### Crystals of the WC type: density, mean nearest-neighbour distance and lattice parameter c

Calculations with PBE in VASP 6.6.1 gave the density, mean nearest-neighbour distance and lattice parameter c shown here. The set covers 10 crystals of the WC type.

| crystal | density (g/cm³) | mean nearest-neighbour distance (Å) | c (Å) |
|---|---|---|---|
| AgPt | 15.3 | 2.81 | 4.814 |
| LuHf | 11.6 | 3.25 | 5.234 |
| AlW | 11.2 | 2.77 | 4.449 |
| HfV | 10.3 | 2.86 | 4.462 |
| NiAg | 9.6 | 2.73 | 4.448 |
| HfAl | 8.7 | 2.99 | 4.831 |
| FeNi | 8.4 | 2.51 | 4.129 |
| FeCo | 8.4 | 2.50 | 4.190 |
| SnTe | 6.2 | 3.23 | 4.171 |
| AlN | 3.8 | 2.09 | 2.582 |

A larger lattice parameter c usually goes with a higher density in this table. HfAl goes against this. Its lattice parameter c is larger than that of AlW (4.831 Å against 4.449 Å). Yet its density is lower (8.7 g/cm³ against 11.2 g/cm³). Top of the range in density: AgPt, 15.3 g/cm³. Bottom: AlN, 3.8 g/cm³. AgPt and HfAl have nearly the same lattice parameter c, 4.814 Å and 4.831 Å. Their density differs clearly: 15.3 g/cm³ against 8.7 g/cm³.